Using GPAW with GLLB-SC, I obtained effective electron mass, band gap and effective hole mass for 10 crystals that contain sulfur. These are listed in the table. For the structures, I used those obtained earlier by relaxation with r2SCAN.

| crystal | structure | electron mass (mₑ) | band gap (eV) | hole mass (mₑ) |
|---|---|---|---|---|
| HgS | P3_221 | 0.61 | 2.76 | 1.3 |
| Cd6TeSe4S | Cm | 0.10 | 1.11 | 0.3 |
| Ca2MgS3 | P-3m1 | 0.46 | 4.81 | 0.6 |
| Zn4TeSeS2 | Cm | 0.16 | 1.75 | 0.4 |
| Zn4TeSe2S | P3m1 | 0.14 | 0.95 | 0.3 |
| Sc2TeS2 | Immm | 0.66 | 1.84 | 0.3 |
| Cd3HgSe2S2 | Cm | 0.09 | 1.12 | 0.3 |
| Mg3Zn3SeS5 | P3m1 | 0.24 | 3.33 | 0.5 |
| Bi2SeSI2 | Pmc2_1 | 0.39 | 2.87 | 1.6 |
| Cd4TeSe2S | P3m1 | 0.10 | 0.59 | 0.3 |

- The 5 crystals that contain tellurium have a mean effective hole mass of 0.3 mₑ. The others have a mean of 0.9 mₑ.
- In most cases I see a larger band gap go along with a larger effective hole mass.
- This does not hold for HgS and Mg3Zn3SeS5. Although HgS has the larger effective hole mass (1.3 mₑ against 0.5 mₑ), its band gap of 2.76 eV is smaller than that of Mg3Zn3SeS5, 3.33 eV.